Below are gap between filled and empty levels and maximum atomic spin moment of 13 point defects in crystals that contain nitrogen, all computed with HSE06 in the unnamed plane-wave code. Before these calculations, each structure was relaxed with PBEsol.

| crystal | crystal structure | defect | gap between filled and empty levels (eV) | max. spin moment of an atom (μB) |
|---|---|---|---|---|
| Mg3ZnSi4N8 | P1 | N vacancy (site 4 of 8), cell of 31 atoms | 1.35 | 0.07 |
| B6PN5 | P31m | N interstitial, cell of 37 atoms | 1.37 | 0.26 |
| Si2Ge3SnN8 | Pm | Al-doped, cell of 28 atoms | 0.00 | 0.29 |
| MgGeN2 | R-3m | far pair of C dopants, cell of 28 atoms | 0.00 | 0.30 |
| BN | wurtzite | N interstitial, cell of 37 atoms | 1.23 | 0.33 |
| GaN | wurtzite | Se-doped, cell of 36 atoms | 1.34 | 0.38 |
| AlN | zinc blende | C-doped, cell of 54 atoms | 0.00 | 0.38 |
| Al2GaIn3N6 | Cm | Al vacancy, cell of 35 atoms | 0.31 | 0.55 |
| GaAlN2 | P3m1 | Al vacancy (site 1 of 3), cell of 47 atoms | 0.86 | 0.58 |
| Ga3AlN4 | Cm | Ga vacancy (site 2 of 3), cell of 31 atoms | 1.27 | 0.59 |
| GaIn5N6 | P3m1 | In vacancy (site 2 of 5), cell of 35 atoms | 0.34 | 0.63 |
| SrTaNO2 | C2/m | Ta vacancy (site 2 of 3), cell of 39 atoms | 0.09 | 0.89 |
| GaInN2 | P-4m2 | 25% Eu, −0.5% biaxial strain in the (001) plane | 1.35 | 5.86 |

Here maximum atomic spin moment says little about gap between filled and empty levels.